Formation energy and effective electron mass for a set of crystals of 5 elements

For 7 crystals of 5 elements, we calculated the formation energy and effective electron mass with PBEsol in GPAW 26.7.0, and the results are collected in the table below.

```
crystal         structure  formation energy (eV/atom)  electron mass (mₑ)
Cd4SiGe3As4P4          P1                     -0.0932                0.05
SrLiAl2InP4         P-42m                     -0.4990                0.12
Zn4AlGaAg2Se8        Amm2                     -0.5713                0.08
NaSrLiGeS4            I-4                     -1.2369                0.52
Cs4Li2GaInCl12     I4/mmm                     -1.6599                0.63
Na3MnPCO7          P2_1/m                     -1.9313                0.53
HfSi2Ge2Sn3O16         C2                     -2.1349                0.27
```

Crystals with a higher formation energy tend to have a smaller effective electron mass. One departure from this trend involves Cs4Li2GaInCl12 and HfSi2Ge2Sn3O16: although the formation energy of Cs4Li2GaInCl12 is higher (-1.6599 eV/atom versus -2.1349 eV/atom), its effective electron mass, 0.63 mₑ, is larger than that of HfSi2Ge2Sn3O16, 0.27 mₑ.